Here I have collected band gap, electron affinity and ionisation energy for 7 films that contain oxygen. All values were calculated with LDA, using CP2K. The crystal structures had been relaxed with PBEsol before these calculations.

| crystal | crystal structure | film | band gap (eV) | electron affinity (eV) | ionisation energy (eV) |
|---|---|---|---|---|---|
| YCrO3(001) | Pnma | 5.2 Å | 0.437 | 3.9 | 4.368 |
| KLaTiO4(100) | P4/nmm | 9.5 Å | 2.415 | 2.3 | 4.755 |
| Ag2O(111) | Pn-3m | 10.9 Å | 0.341 | 5.1 | 5.441 |
| ZrO2(001) | P4_2/mnm | 8.1 Å | 2.959 | 2.5 | 5.500 |
| MgZnO2(11-20) | P3m1 | 4.9 Å | 2.120 | 3.8 | 5.965 |
| Al2O3(110) | C2/m | 8.5 Å | 3.295 | 3.4 | 6.731 |
| PbSbAsO6(11-20) | P312 | 10.3 Å | 2.343 | 5.1 | 7.428 |

There is a tendency for the band gap to go down as the electron affinity goes up, with some exceptions. The tendency does not hold for Al2O3(110) and KLaTiO4(100). Although Al2O3(110) has the larger electron affinity, 3.4 eV compared with 2.3 eV, its band gap of 3.295 eV is larger than the 2.415 eV of KLaTiO4(100).